Calculations with CHGNet 0.3.0 in the chgnet package provided the mean nearest-neighbour distance and surface energy of 9 films that contain nickel, which are listed in the table below.

| crystal | crystal structure | film | mean nearest-neighbour distance (Å) | surface energy (J/m²) |
|---|---|---|---|---|
| NiCu(11-20) | R-3m | 3.7 Å | 2.4248 | 1.7 |
| CoNiPt(11-20) | P3m1 | 5.2 Å | 2.4301 | 1.5 |
| NiSb(11-20) | NiAs type | 3.9 Å | 2.5013 | 0.7 |
| MnInNi2(110) | Heusler | 4.2 Å | 2.4520 | 0.8 |
| NiPt(11-20) | R-3m | 6.7 Å | 2.5504 | 1.5 |
| Al2CoNi(110) | P4/mmm | 8.0 Å | 2.4441 | 1.2 |
| NiTe(10-10) | NiAs type | 3.4 Å | 2.6035 | 0.5 |
| CoNi(001) | Fd-3m | 5.2 Å | 2.4206 | 1.9 |
| MnNi2Ge(110) | Heusler | 8.2 Å | 2.4396 | 0.8 |

The surface energy ranges from 0.5 J/m² for NiTe(10-10) to 1.9 J/m² for CoNi(001). A crystal with a higher surface energy usually has a smaller mean nearest-neighbour distance, with some exceptions.

NiPt(11-20) and MnNi2Ge(110) run against this tendency. NiPt(11-20) has the higher surface energy of the two (1.5 J/m² and 0.8 J/m²), while its mean nearest-neighbour distance is larger (2.5504 Å and 2.4396 Å). The 3 crystals that contain cobalt have a mean surface energy of 1.5 J/m², while the others average 1.0 J/m².